# On the minimum direct gaps of crystals of four elements

The table lists the minimum direct gaps of 8 crystals of four elements, calculated with PBEsol+U in Quantum ESPRESSO 7.5. All structures used here had first been relaxed with PBE. The mean atomic mass requires no calculation of the crystal. It follows from the formula alone.

| crystal | structure | mean atomic mass (u) | minimum direct gap (eV) |
|---|---|---|---|
| Ba2ZrTiO6 | Fm-3m | 51 | 2.4 |
| Sr2ZrSi2O8 | P4bm | 35 | 3.9 |
| Ba2TiSnO6 | P4/mmm | 54 | 1.9 |
| BaTiAl2O6 | R32 | 34 | 1.8 |
| Sr2HfSi2O8 | P4bm | 41 | 3.7 |
| BaSrTi2O6 | Amm2 | 42 | 2.7 |
| Sr7CaHf8O24 | Pm-3m | 62 | 3.7 |
| Ba2SrZr3O9 | P4/mmm | 52 | 3.4 |

With 3.9 eV, Sr2ZrSi2O8 has the largest minimum direct gap of all, while the minimum direct gap of BaTiAl2O6, 1.8 eV, is the smallest in the table. In this table, the mean atomic mass and the minimum direct gap are not related in any clear way. The mean minimum direct gap is 2.2 eV for the 4 crystals that contain titanium and 3.7 eV for the others.